### Table of crystals that contain oxygen: band gaps

Calculated band gaps are given for 19 crystals that contain oxygen. The calculations were done with PBEsol in Elk. The mean atomic mass was not calculated here. It is given by the chemical formula alone.

```
crystal    structure  band gap (eV)  mean atomic mass (u)
BaSn2PbO6      Fm-3m           1.05                    68
TiSnPb2O6       Pmm2           2.14                    68
La2O3          P-3m1           3.78                    65
PbTiO3          P4mm           1.66                    61
WO3        ReO3 type           0.57                    58
HfSn3O8         Pmmm           0.93                    55
TiSnO2          R-3m           0.00                    50
Sr3ZnO4        Pm-3m           0.00                    49
La2AlGaO6     P4/mmm           3.38                    47
Y2O3           P-3m1           4.13                    45
RuO2        I4_1/amd           0.00                    44
ZrNbO4        P4/mmm           0.00                    41
ZrO2        P4_2/nmc           3.98                    41
LuScAl2O6      P-3m1           3.82                    37
SrTiO3           R3m           1.92                    37
Ca3ZnO4        Pm-3m           1.14                    31
Ti2CO           R-3m           0.00                    31
TiO2        I4_1/amd           2.08                    27
Ti3SiO8         C2/m           1.45                    25
```

Between mean atomic mass and band gap, no clear connection appears in this table.